Crystals of space group Cmmm that contain iridium: mean nearest-neighbour distance and density

The table contains 9 crystals of space group Cmmm that contain iridium together with their mean nearest-neighbour distance and density, which were calculated with HSE06 in the unnamed plane-wave code. Unlike the other columns, the mean atomic mass did not come from the calculations, since it follows from the formula alone.

```
crystal,mean nearest-neighbour distance (Å),mean atomic mass (u),density (g/cm³)
Al7Ir,2.7189,47.64,5.23
CoIr2Sn3,2.6557,133.25,11.88
IrW,2.6398,188.03,20.92
Co2IrSn3,2.6117,111.04,10.51
Al3Ir5,2.5781,130.26,15.77
V5Ir,2.5114,74.49,9.48
VIr,2.4479,121.58,15.03
IrWO4,1.9570,73.34,11.17
IrRuO4,1.9309,59.55,9.58
```

When the crystals were compared, those with a higher mean atomic mass mostly also had a higher density. This did not hold for CoIr2Sn3 and Al3Ir5. The mean atomic mass of CoIr2Sn3 was higher, 133.25 u against 130.26 u, yet its density was lower, 11.88 g/cm³ against 15.77 g/cm³. CoIr2Sn3 was the less dense of the two despite its heavier atoms. This was because its volume per atom, 18.63 Å³, was larger than that of Al3Ir5, 13.72 Å³. IrW had the highest density of all the crystals, 20.92 g/cm³, whereas the density of Al7Ir was the lowest, 5.23 g/cm³.